# A table of sheets that contain hafnium with their band gap, ionisation energy, mean nearest-neighbour distance and electron affinity

Each row is one of 8 sheets that contain hafnium. The band gap, ionisation energy, mean nearest-neighbour distance and electron affinity come from calculations with LDA. The program was Quantum ESPRESSO.

| crystal | form | band gap (eV) | ionisation energy (eV) | mean nearest-neighbour distance (Å) | electron affinity (eV) |
|---|---|---|---|---|---|
| HfO2 | 3 layers | 4.726 | 8.149 | 2.078 | 3.42 |
| ZrHfN2Cl2 | single layer | 2.117 | 6.810 | 2.299 | 4.69 |
| ZrHfBr2N2 | single layer | 1.792 | 6.385 | 2.353 | 4.59 |
| HfS2 | parallel, S over Hf | 0.831 | 6.366 | 2.505 | 5.54 |
| ZrHfI2N2 | single layer | 0.734 | 5.141 | 2.427 | 4.41 |
| Hf4Se5S3 | single layer | 0.466 | 5.808 | 2.563 | 5.34 |
| HfSe2 | single layer | 0.412 | 5.626 | 2.641 | 5.21 |
| Hf2Se3S | single layer | 0.368 | 5.762 | 2.588 | 5.31 |

Here mean nearest-neighbour distance and electron affinity mostly rise together. A larger mean nearest-neighbour distance usually comes with a larger electron affinity. HfSe2 and HfS2 break the pattern. With 2.641 Å against 2.505 Å, HfSe2 has the larger mean nearest-neighbour distance. Its electron affinity of 5.21 eV is smaller than the 5.54 eV of HfS2. For the 3 crystals that contain sulfur, the electron affinity averages 5.40 eV. For all the others it averages 4.46 eV.